### Table of bulk moduli, crystals of space group P6_3/mmc

Calculated bulk moduli for 14 crystals of space group P6_3/mmc follow. Method: r2SCAN, program: the unnamed code. Mean atomic mass follows directly from composition and needs no calculation.

| crystal | bulk modulus (GPa) | mean atomic mass (u) |
|---|---|---|
| Ti2GaC | 151 | 44.4 |
| Sc2AlC | 91 | 32.2 |
| LaF | 64 | 79.0 |
| TiAs | 126 | 61.4 |
| MoN | 370 | 55.0 |
| MoIr3 | 364 | 168.2 |
| Ti4AlN3 | 211 | 32.6 |
| MgO | 137 | 20.2 |
| Hf2SnC | 147 | 121.9 |
| V2GeC | 197 | 46.6 |
| Cu | 162 | 63.5 |
| SrO | 75 | 51.8 |
| Rh | 281 | 102.9 |
| RhBi | 127 | 155.9 |

Within these crystals, mean atomic mass says little about bulk modulus. The highest bulk modulus in the table belongs to MoN (370 GPa), the lowest to LaF (64 GPa).